Calculated values of volume per atom and density across crystals that contain lead

This table summarises the volume per atom and density of 9 crystals that contain lead. Each value comes from a rev-vdW-DF2 calculation run in CP2K.

| crystal | volume per atom (Å³) | density (g/cm³) |
|---|---|---|
| TaPb2BiO6 (C2/m) | 15.4 | 9.69 |
| Hf3PbO8 (Immm) | 12.9 | 9.37 |
| Pb2TeSe (Pmc2_1) | 33.7 | 7.65 |
| Pb2Bi2Se5 (P-3m1) | 30.1 | 7.53 |
| Pb6Te2SeS3 (C2/m) | 30.8 | 7.53 |
| LaPbTe2 (P4/mmm) | 35.3 | 7.06 |
| Sn8Pb2Te8SeS (Cmmm) | 32.9 | 6.30 |
| SrPbBr4 (P4/nmm) | 32.4 | 5.25 |
| SrPbPI (Pmm2) | 45.1 | 4.17 |

On the whole, the density tends to fall as the volume per atom rises. Pb2TeSe and SrPbBr4 go against this tendency. Pb2TeSe has the larger volume per atom (33.7 Å³ against 32.4 Å³), yet its density is higher (7.65 g/cm³ against 5.25 g/cm³).

Since the atoms of Pb2TeSe are heavier on average (155 u against 102 u for SrPbBr4), Pb2TeSe ends up denser than SrPbBr4, even with the larger volume per atom. The largest volume per atom in the table belongs to SrPbPI, at 45.1 Å³, and the smallest to Hf3PbO8, at 12.9 Å³.